## Crystals that contain cadmium: volume per atom, band gap and density

For 17 crystals that contain cadmium, the table reports the volume per atom, band gap and density, computed at the SCAN level in VASP. The mean atomic mass is not a calculated result. It follows directly from the chemical formula.

```
crystal             structure  volume per atom (Å³)  mean atomic mass (u)  band gap (eV)  density (g/cm³)
Cd2Si            antifluorite                 21.73                    84          0.000            6.444
Cd3Te2Se                P-3m1                 26.12                   112          0.000            7.113
CdO                 rock salt                 13.12                    64          0.000            8.129
Cd4Te3S                 Pm-3m                 25.97                   108          0.000            6.910
ZnCdO2                 P4/mmm                 11.60                    52          0.000            7.508
TaCdO3       cubic perovskite                 12.64                    68          0.000            8.967
CdSe              zinc blende                 28.76                    96          0.921            5.526
Cd3Se2S                  P3m1                 27.44                    88          0.989            5.318
ZnCdTe2                  P3m1                 31.42                   108          1.063            5.721
Mg2Cd2Te3Se               R3m                 32.44                    92          1.071            4.705
Cd2SeS                  P-4m2                 26.84                    84          1.158            5.194
Sc2CdS4                spinel                 22.26                    47          1.338            3.523
ZrCdS3                   R-3c                 22.45                    60          1.360            4.435
MgCd2Se3                 Imm2                 27.71                    81          1.634            4.855
In2CdS4                spinel                 23.13                    67          1.716            4.823
CsLuCdS3                 Cmcm                 27.80                    86          3.176            5.143
CdCl2                    Pnnm                 24.62                    61          3.283            4.122
```

Across the table, the volume per atom mostly rises with the mean atomic mass, though not in every case. The tendency does not hold for Cd4Te3S and CsLuCdS3. Although the mean atomic mass of Cd4Te3S is higher (108 u compared with 86 u), its volume per atom, 25.97 Å³, is smaller than that of CsLuCdS3, 27.80 Å³. A similar mean atomic mass does not imply a similar volume per atom: TaCdO3 (68 u, 12.64 Å³) and In2CdS4 (67 u, 23.13 Å³) are an example.